This table gives calculated substitution energy, change in volume per atom and distance to the site's neighbours for 20 mercury-doped crystals that contain arsenic. The calculations used PET-OMat-S and were run in UPET 0.3.1.

| crystal | crystal structure | defect | substitution energy (eV) | change in volume (%) | mean distance to neighbours (Å) |
|---|---|---|---|---|---|
| AlAsN2O | Cc | Hg-doped, cell of 30 atoms | 7.113 | 3.5 | 2.242 |
| Cu6PtAs | Fm-3m | Hg-doped, cell of 32 atoms | 1.405 | 1.6 | 2.700 |
| AlIn2As3 | Imm2 | Hg-doped, cell of 30 atoms | 1.550 | 1.5 | 2.662 |
| AlInAsP | Pmm2 | Hg-doped, cell of 32 atoms | 1.700 | 1.5 | 2.620 |
| AlGa2As2P | I-4m2 | Hg-doped, cell of 30 atoms | 1.744 | 1.5 | 2.617 |
| AlGa2As3 | Imm2 | Hg-doped, cell of 30 atoms | 1.326 | 1.3 | 2.633 |
| Al2AsP | P3m1 | Hg-doped, cell of 36 atoms | 1.947 | 1.3 | 2.592 |
| GaAs | zinc blende | Hg-doped, cell of 32 atoms | 1.284 | 1.2 | 2.625 |
| Al3Sb2As | P3m1 | Hg-doped, cell of 24 atoms | 1.139 | 1.2 | 2.750 |
| Ga6Sb5As | Pmm2 | Hg-doped, cell of 24 atoms | 0.768 | 1.1 | 2.785 |
| GaIn3As4 | R3m | Hg-doped, cell of 32 atoms | 1.026 | 1.0 | 2.676 |
| Al5SbAs4 | R3m | Hg-doped, cell of 40 atoms | 1.354 | 0.9 | 2.666 |
| Al2In3Sb3As2 | R3m | Hg-doped, cell of 30 atoms | 0.618 | 0.9 | 2.803 |
| ZnCdSi2As4 | I-4 | Hg-doped, cell of 64 atoms | 0.812 | 0.7 | 2.663 |
| InNi6As | P4/mmm | Hg-doped, cell of 32 atoms | 1.110 | 0.3 | 2.658 |
| CdSiAs2 | I-42d | Hg-doped, cell of 40 atoms | 0.526 | 0.1 | 2.685 |
| Al2In3AsP4 | Cm | Hg-doped, cell of 30 atoms | 1.151 | 0.0 | 2.588 |
| GaIn2AsP2 | P3m1 | Hg-doped, cell of 36 atoms | 1.257 | −0.1 | 2.569 |
| InAs | zinc blende | Hg-doped, cell of 32 atoms | 1.048 | −0.2 | 2.675 |
| In4Sb3As | P-43m | Hg-doped, cell of 32 atoms | 0.730 | −0.3 | 2.800 |

- As a rule, though with some exceptions, the substitution energy is higher for crystals whose change in volume per atom is larger.
- The tendency does not hold for Hg-doped Ga6Sb5As and Hg-doped GaIn2AsP2: Hg-doped Ga6Sb5As has the larger change in volume per atom of the two, 1.1 % against −0.1 %, but its substitution energy, 0.768 eV, is lower than that of Hg-doped GaIn2AsP2, 1.257 eV.
- Similarly, Hg-doped Al2In3Sb3As2 has a larger change in volume per atom than Hg-doped InAs (0.9 % and −0.2 %, respectively), whereas its substitution energy is lower, at 0.618 eV against 1.048 eV for Hg-doped InAs.

All defects considered are neutral. Their energies are given for atoms exchanged with the pure elements.